This table holds effective hole mass and band gap for 10 crystals of space group Cm. The values come from PBEsol calculations in SIESTA. Crystal structures come from a prior relaxation with PBE. Measured band gaps are usually larger than those from PBEsol.

| crystal | hole mass (mₑ) | band gap (eV) |
|---|---|---|
| AlGa3O6 | 3.38 | 2.3 |
| Cs3K9Zn2Se8 | 2.46 | 1.7 |
| ZnSnBi2O6 | 1.15 | 1.7 |
| Al3BN4 | 0.78 | 3.9 |
| Al3Ga4InN8 | 0.63 | 1.8 |
| Y4S5O | 0.51 | 1.8 |
| Lu4S5O | 0.46 | 1.7 |
| Al3BP4 | 0.40 | 0.8 |
| Al3InP4 | 0.38 | 1.6 |
| Al3BAs4 | 0.21 | 0.4 |

Crystals with a larger effective hole mass mostly have a larger band gap. Cs3K9Zn2Se8 runs against this: its effective hole mass is larger than that of Al3Ga4InN8 (2.46 mₑ against 0.63 mₑ), but its band gap is smaller (1.7 eV against 1.8 eV). AlGa3O6 has the largest effective hole mass in the table (3.38 mₑ), and Al3BAs4 has the smallest (0.21 mₑ).